Results for crystals of space group Pm: volume per atom and density

Using the unnamed code with PBE, I obtained the volume per atom and density of 12 crystals of space group Pm, listed in the table below. The mean atomic mass follows from the formula alone and is not a result of the calculations. PBE usually gives volumes slightly larger than measured, and so densities slightly too low.

```
crystal         volume per atom (Å³)  mean atomic mass (u)  density (g/cm³)
LiBH3                            7.5                   4.2             0.92
Al3S4I                          26.1                  42.0             2.67
Rb3NaO2                         26.8                  51.9             3.21
BeSn2S3                         26.6                  57.1             3.57
Sn4SeS3                         26.2                  81.2             5.15
Sn3PbS4                         25.8                  86.4             5.57
Sn4Se3S                         27.7                  93.0             5.58
GaIn3Sb2N2                      22.7                  85.7             6.28
NbP                             16.0                  61.9             6.43
In8H                            25.3                 102.2             6.71
Al10Ni4Pd4PtRu                  13.5                  61.3             7.52
Pd3PtB2                         13.0                  89.3            11.39
```

Of the crystals in the table, Pd3PtB2 has the highest density (11.39 g/cm³) and LiBH3 the lowest (0.92 g/cm³). As a rule, though with some exceptions, I find a higher mean atomic mass for crystals whose density is higher. This does not hold for Al10Ni4Pd4PtRu and Sn3PbS4. Although the density of Al10Ni4Pd4PtRu is higher (7.52 g/cm³ compared with 5.57 g/cm³), its mean atomic mass of 61.3 u is lower than the 86.4 u of Sn3PbS4. I attribute the lower density of Sn3PbS4 to the space its atoms occupy. Its volume per atom is 25.8 Å³, while that of Al10Ni4Pd4PtRu is 13.5 Å³, and this difference more than offsets the higher mean atomic mass of Sn3PbS4. Another exception concerns NbP and Sn4Se3S. Although the density of NbP is higher (6.43 g/cm³ compared with 5.58 g/cm³), its mean atomic mass (61.9 u) is lower than that of Sn4Se3S (93.0 u). Density is the mean atomic mass divided by the volume per atom. The volume per atom is 27.7 Å³ for Sn4Se3S and 16.0 Å³ for NbP, so Sn4Se3S ends up less dense even though its atoms are heavier.